Calculated with WC in FLEUR: band gaps of 8 crystals of space group Pn-3m. All crystals were relaxed with PBEsol first. Unlike the other columns, the mean atomic mass needs no calculation. The formula fixes it.

| crystal | mean atomic mass (u) | band gap (eV) |
|---|---|---|
| Hg3As2 | 150.32 | 0.000 |
| Ag2O | 77.25 | 0.000 |
| Sn3Sb2 | 119.93 | 0.000 |
| Sn3As2 | 101.19 | 0.000 |
| Cu2O | 47.70 | 0.559 |
| Mg3As2 | 44.55 | 0.593 |
| Na2O | 20.66 | 0.697 |
| Li2O | 9.96 | 2.676 |

Of the crystals listed, 4 contain oxygen. For them the band gap averages 0.983 eV. The remaining crystals average 0.148 eV. Sorting by band gap brings out an inverse trend. A larger band gap generally means a lower mean atomic mass.